**Results for films with (110) faces: electron affinity, band gap and ionisation energy**

Each of the 10 films with (110) faces in the table was calculated with r2SCAN+D4 in VASP 6.6.1, and the table gives the resulting electron affinity, band gap and ionisation energy. All crystals were first relaxed with PBEsol, and the calculations were then performed on the relaxed structures.

| crystal | crystal structure | film | electron affinity (eV) | band gap (eV) | ionisation energy (eV) |
|---|---|---|---|---|---|
| SrTe(110) | rock salt | 18.7 Å | 2.541 | 1.772 | 4.31 |
| In2SbAs(110) | – | 9 Å, Sb at the surface | 3.740 | 0.915 | 4.66 |
| In2AsN(110) | – | 9 Å, N at the surface | 4.771 | 0.161 | 4.93 |
| HgTe(110) | zinc blende | 13.8 Å | 4.474 | 0.521 | 4.99 |
| InAs(110) | – | 9 Å, As at the surface | 3.948 | 1.193 | 5.14 |
| RbI(110) | CsCl type | 18.5 Å | 1.194 | 3.987 | 5.18 |
| SiC(110) | zinc blende | 15.4 Å, H-capped | 3.228 | 2.050 | 5.28 |
| In2AsP(110) | – | 9 Å, P at the surface | 4.092 | 1.244 | 5.34 |
| LiTeH(110) | Pmc2_1 | 3.7 Å | 1.813 | 3.670 | 5.48 |
| CdTe(110) | zinc blende | 13.9 Å | 3.754 | 1.732 | 5.49 |

In most pairs of crystals, the one with the larger band gap has the smaller electron affinity. The tendency does not hold for In2AsP(110) and In2SbAs(110). Although the band gap of In2AsP(110) is larger (1.244 eV compared with 0.915 eV), its electron affinity of 4.092 eV is larger than the 3.740 eV of In2SbAs(110). Averaged over the 4 crystals that contain indium, the band gap is 0.878 eV, while the remaining crystals average 2.289 eV.